Effective hole mass and band gap across a set of sheets that contain sulfur

For 6 sheets that contain sulfur the table gives effective hole mass and band gap. The numbers were calculated with PBE+D3(BJ), run in VASP 6.6.1.

```
crystal,form,hole mass (mₑ),band gap (eV)
Zr2Se3S3,2 layers,0.2,0.3
HfSn2S6,single layer,0.4,1.0
W2TeS3,single layer,0.5,1.6
YInSe2S,2 layers,0.6,0.9
WMo2Se3S3,single layer,0.6,1.7
WMoSe3S,4 layers,1.0,0.5
```

Sorting by band gap does not put the effective hole mass in any recognisable order. The mean band gap is 1.3 eV for the 3 crystals that contain tungsten and 0.7 eV for all the others.